# Films that contain bismuth compared by mean nearest-neighbour distance, density of states near the Fermi level and work function

Below are the mean nearest-neighbour distance, density of states near the Fermi level and work function of 7 films that contain bismuth. Each value was computed with LDA in VASP.

| crystal | crystal structure | film | mean nearest-neighbour distance (Å) | DOS within 0.2 eV of the Fermi level (states/eV per atom) | work function (eV) |
|---|---|---|---|---|---|
| PtBi(11-20) | NiAs type | 4.3 Å | 2.69 | 0.468 | 3.83 |
| Bi2TeO2(100) | I4/mmm | 5.9 Å | 2.42 | 0.198 | 4.26 |
| LuPtBi(110) | half-Heusler | 6.9 Å | 2.77 | 0.349 | 4.13 |
| AlNi2Bi(100) | Pmn2_1 | 3.9 Å | 2.35 | 0.732 | 4.44 |
| InIrBi(110) | half-Heusler | 4.6 Å | 2.65 | 0.619 | 4.56 |
| ZnGaNiBi(11-20) | P3m1 | 8.1 Å | 2.42 | 0.489 | 4.50 |
| SmBi(110) | rock salt | 6.7 Å | 3.14 | 6.118 | 3.79 |

Crystals with a larger work function tend to have a smaller mean nearest-neighbour distance. The tendency does not hold for InIrBi(110) and AlNi2Bi(100). The work function of InIrBi(110), 4.56 eV, is larger than that of AlNi2Bi(100), 4.44 eV, but its mean nearest-neighbour distance, 2.65 Å, is larger than the 2.35 Å of AlNi2Bi(100). No crystal in the table exceeds the work function of InIrBi(110), which is 4.56 eV, and none falls below that of SmBi(110), which is 3.79 eV.